# Minimum direct gaps of crystals that contain phosphorus

The numbers below are calculated, not measured. They give minimum direct gaps for 11 crystals that contain phosphorus, from G0W0@PBE runs in VASP 6.6.1. The structures were relaxed with PBEsol before these calculations. The mean atomic mass column comes straight from the formula, not from the calculations.

```
crystal,structure,minimum direct gap (eV),mean atomic mass (u)
BP,wurtzite,3.607,20.9
AlBP2,P3m1,2.051,24.9
Sc2AlGa3PN5,P3,3.456,35.6
AlGa2P3,I-4m2,2.458,43.2
Al2GaAs2P,I-4m2,2.165,50.8
Al3GaAs3P,Pm,2.091,50.8
Al2SbP,P3m1,1.026,51.7
Al2InSbP2,I-4m2,1.632,58.7
KSrIn3P4,P-43m,0.699,66.1
SrIn2P2,P6_3/mmc,0.870,75.8
In2AsP,P3m1,0.605,83.9
```

The largest minimum direct gap in the table belongs to BP (3.607 eV). The smallest belongs to In2AsP (0.605 eV). If you sort by mean atomic mass, the minimum direct gap mostly drops as you go. A higher mean atomic mass tends to mean a smaller minimum direct gap. AlBP2 and AlGa2P3 are a counterexample. With 43.2 u against 24.9 u, AlGa2P3 has the higher mean atomic mass. But its minimum direct gap is larger: 2.458 eV, against 2.051 eV for AlBP2. I split the table. The 4 crystals that contain indium average 0.952 eV in minimum direct gap. The remaining ones average 2.408 eV.